# The formation energy and longitudinal speed of sound of crystals of space group I4/m

The table below listed the formation energy and longitudinal speed of sound of 7 crystals of space group I4/m, all calculated with r2SCAN in the unnamed code.

```
crystal    formation energy (eV/atom)  longitudinal speed of sound (km/s)
CdSn4Se5                      −0.4526                                3.61
Hf5Se4                        −1.0596                                3.93
TaAg4                          0.4096                                3.93
TaPt4                         −0.5929                                4.44
Zr5Se4                        −1.2890                                4.50
Ti5Se4                        −1.1863                                5.16
Sr2LiRuO6                     −2.0764                                5.34
```

The highest formation energy in the table belonged to TaAg4, at 0.4096 eV/atom, while Sr2LiRuO6 had the lowest formation energy, at −2.0764 eV/atom. As a rule, though not without exceptions, the crystals with the higher longitudinal speed of sound were those with the lower formation energy.

This did not hold for TaAg4 and CdSn4Se5. Although the longitudinal speed of sound was higher for TaAg4 (3.93 km/s) than for CdSn4Se5 (3.61 km/s), the formation energy of TaAg4 (0.4096 eV/atom) was higher than that of CdSn4Se5 (−0.4526 eV/atom). With only one element exchanged for its heavier group partner at each step, the formation energy did not move consistently: Ti5Se4 −1.1863 eV/atom, Zr5Se4 −1.2890 eV/atom, Hf5Se4 −1.0596 eV/atom.